For 7 films with (010) faces we ran PBE calculations in PySCF 2.15.1. The table shows the resulting electron affinity and band gap. The geometries come from an earlier relaxation with PBEsol.

\begin{tabular}{lrrrr}
\hline
crystal & crystal structure & film & electron affinity (eV) & band gap (eV) \\
\hline
LaSi(010) & Pnma & 4.0 Å & 2.28 & 0.2 \\
CsPbBr3(010) & Pnma & 6.8 Å & 2.38 & 3.5 \\
Ge2SnTe3(010) & Cm & 4.2 Å & 4.00 & 0.5 \\
Ag2Se(010) & Cmcm & 7.8 Å & 4.05 & 1.1 \\
AlIn2Sb2P(010) & Imm2 & 8.8 Å & 4.09 & 0.4 \\
CdAs(010) & Pbca & 11.7 Å & 4.10 & 0.5 \\
CdHg2Te2Se(010) & – & 14 Å, Se at the surface & 4.59 & 0.5 \\
\hline
\end{tabular}

We do not see any clear link between electron affinity and band gap for these crystals. Among these crystals, CsPbBr3(010) has the largest band gap (3.5 eV) and LaSi(010) the smallest (0.2 eV).